**Calculated distance to the site's neighbours, substitution energy and change in volume per atom of gallium-doped crystals**

I ran PET-OMat-S calculations in UPET 0.3.1 for 12 gallium-doped crystals, and the table below gives the distance to the site's neighbours, substitution energy and change in volume per atom that came out of them.

| crystal | crystal structure | defect | mean distance to neighbours (Å) | substitution energy (eV) | change in volume (%) |
|---|---|---|---|---|---|
| Zn2Al5 | C2/m | Ga-doped, cell of 35 atoms | 2.862 | 0.095 | 0.49 |
| LaMn2Si2 | I4/mmm | Ga-doped, cell of 25 atoms | 2.478 | 0.883 | 1.04 |
| YScInN3 | Imm2 | Ga-doped, cell of 30 atoms | 2.351 | −0.187 | −0.98 |
| Ge2SnTe2Se | P3m1 | Ga-doped, cell of 24 atoms | 2.932 | −0.232 | −0.68 |
| PtSi | Pnma | Ga-doped, cell of 32 atoms | 2.722 | 2.479 | 0.81 |
| Ge | diamond | Ga-doped, cell of 32 atoms | 2.474 | 0.137 | −0.04 |
| Si2Ge3C | P3m1 | Ga-doped, cell of 54 atoms | 2.357 | 0.385 | 0.28 |
| SiGe2Sn | R3m | Ga-doped, cell of 28 atoms | 2.457 | −0.227 | −1.91 |
| Ti2AlN | P6_3/mmc | Ga-doped, cell of 32 atoms | 2.913 | −0.086 | −0.08 |
| Si2GeC | Pmm2 | Ga-doped, cell of 32 atoms | 2.408 | 0.127 | −0.27 |
| AgSnSe2 | R-3m | Ga-doped, cell of 28 atoms | 2.732 | 0.086 | −1.69 |
| MgCd3Te4 | R3m | Ga-doped, cell of 32 atoms | 2.753 | 0.664 | −0.50 |

The substitution energy and the change in volume per atom broadly go together here, so that a higher substitution energy usually comes with a larger change in volume per atom. An example that does not follow the pattern is Ga-doped MgCd3Te4, whose substitution energy of 0.664 eV exceeds the 0.095 eV of Ga-doped Zn2Al5, while the change in volume per atom of Ga-doped MgCd3Te4 (−0.50 %) is smaller than that of Ga-doped Zn2Al5 (0.49 %). All defects here are neutral, with energies given for atoms exchanged with the pure elements.